### Computed minimum direct gap, lattice parameter c and mean nearest-neighbour distance of crystals with the wurtzite structure

For 18 crystals with the wurtzite structure, the table gives the minimum direct gap, lattice parameter c and mean nearest-neighbour distance that GPAW yields at the MS2 level.

```
crystal  minimum direct gap (eV)  c (Å)  mean nearest-neighbour distance (Å)
CdTe                        1.06   7.52                                 2.81
LiI                         5.21   7.35                                 2.76
AlSb                        1.47   7.15                                 2.67
CdSe                        0.98   7.05                                 2.64
SiSn                        0.64   6.97                                 2.60
CuI                         1.47   6.95                                 2.59
MgSe                        3.39   6.81                                 2.57
CdS                         1.50   6.76                                 2.54
LiBr                        5.75   6.68                                 2.53
AlAs                        2.30   6.59                                 2.46
ZnSe                        1.73   6.55                                 2.45
GaP                         1.78   6.38                                 2.38
LiCl                        6.75   6.20                                 2.36
ZnS                         2.57   6.25                                 2.33
CuCl                        0.70   6.31                                 2.30
ZnO                         0.73   5.23                                 1.98
GaN                         1.79   5.24                                 1.97
SiC                         4.39   5.06                                 1.89
```

The table places CdTe at the top in mean nearest-neighbour distance, with 2.81 Å, and SiC at the bottom, with 1.89 Å. Crystals with a larger lattice parameter c mostly have a larger mean nearest-neighbour distance as well. An exception is CuCl, whose lattice parameter c of 6.31 Å is larger than that of LiCl (6.20 Å), while its mean nearest-neighbour distance, 2.30 Å, is smaller than that of LiCl, 2.36 Å. Along the series LiCl 2.36 Å, LiBr 2.53 Å, LiI 2.76 Å, the mean nearest-neighbour distance rises at each step down the group.